**Calculated values of density of states near the Fermi level, Fermi velocity and mean nearest-neighbour distance across elemental crystals**

The table below lists the density of states near the Fermi level, Fermi velocity and mean nearest-neighbour distance of 18 elemental crystals, calculated with PBE+D3(BJ) in CP2K 2026.2.

\begin{tabular}{lrrrr}
\hline
crystal & structure & DOS within 0.2 eV of the Fermi level (states/eV per atom) & mean Fermi velocity (×10⁵ m/s) & mean nearest-neighbour distance (Å) \\
\hline
Ca & bcc & 1.45 & 4.0 & 3.79 \\
Ca & fcc & 1.20 & 4.2 & 3.88 \\
Cs & bcc & 1.13 & 6.3 & 5.33 \\
Cs & fcc & 1.10 & 6.3 & 5.48 \\
Cs & hcp & 1.07 & 6.3 & 5.47 \\
Ba & bcc & 1.07 & 3.5 & 4.31 \\
Sb & bcc & 0.60 & 14.7 & 3.26 \\
Sn & I4/mmm & 0.55 & 15.3 & 3.30 \\
Se & Pm-3m & 0.48 & 16.3 & 2.80 \\
Na & bcc & 0.44 & 11.0 & 3.56 \\
Si & Pm-3m & 0.41 & 13.2 & 2.49 \\
Ge & I4\_1/amd & 0.40 & 13.4 & 2.67 \\
Al & fcc & 0.40 & 14.3 & 2.81 \\
Mg & bcc & 0.37 & 12.8 & 3.08 \\
Si & I4\_1/amd & 0.34 & 12.6 & 2.46 \\
Au & hcp & 0.31 & 12.3 & 2.89 \\
Ag & hcp & 0.28 & 12.9 & 2.88 \\
Ag & fcc & 0.26 & 14.3 & 2.88 \\
\hline
\end{tabular}

As a rule, though not in every case, the mean nearest-neighbour distance is larger where the density of states near the Fermi level is higher. Se and Mg go against this tendency. Se has the higher density of states near the Fermi level (0.48 states/eV per atom against 0.37 states/eV per atom), yet its mean nearest-neighbour distance is smaller (2.80 Å against 3.08 Å). The mean nearest-neighbour distance ranges from 2.46 Å for Si (I4_1/amd) to 5.48 Å for Cs (fcc).